Gap between filled and empty levels and maximum atomic spin moment for a set of point defects in crystals that contain oxygen

For 13 point defects in crystals that contain oxygen, we calculated the gap between filled and empty levels and maximum atomic spin moment with PBEsol0, using VASP. The results are collected in the table below. We did not relax the structures with the same method: that step was done with PBEsol.

| crystal | crystal structure | defect | gap between filled and empty levels (eV) | max. spin moment of an atom (μB) |
|---|---|---|---|---|
| LiBO2 | I-42d | Co-doped, cell of 32 atoms | 4.210 | 3.017 |
| TiSi2O6 | C2 | V-doped, cell of 36 atoms | 3.625 | 0.930 |
| Zr3HfO8 | I-42m | Nb-doped, cell of 24 atoms | 2.255 | 0.843 |
| TiO2 | P2_1/c | Ti vacancy, cell of 23 atoms | 0.000 | 0.799 |
| MgV2O6 | C2/m | 16.7% N | 3.178 | 0.612 |
| BaSrMgTeO6 | F-43m | 16.7% N | 1.652 | 0.581 |
| Sc2O3 | P-3m1 | N-doped, cell of 30 atoms | 3.109 | 0.509 |
| ZrHfO4 | Pc | Cu-doped, cell of 24 atoms | 1.696 | 0.444 |
| Be3CdO4 | Pm | Ag-doped, cell of 32 atoms | 1.882 | 0.373 |
| CaMgO2 | R-3m | Mg vacancy, cell of 27 atoms | 0.000 | 0.257 |
| Mg3ZnO4 | R-3m | Zn vacancy, cell of 31 atoms | 0.000 | 0.251 |
| ScInO3 | P6_3/mmc | Cd-doped, cell of 30 atoms | 0.000 | 0.129 |
| ZrGeO4 | I4_1/a | Ga-doped, cell of 24 atoms | 0.000 | 0.125 |

In most cases, the crystal with the larger maximum atomic spin moment also has the larger gap between filled and empty levels. Compare the Ti vacancy in TiO2 and Ag-doped Be3CdO4: the Ti vacancy in TiO2 has a larger maximum atomic spin moment, 0.799 μB against 0.373 μB, and still its gap between filled and empty levels of 0.000 eV is smaller than the 1.882 eV of Ag-doped Be3CdO4.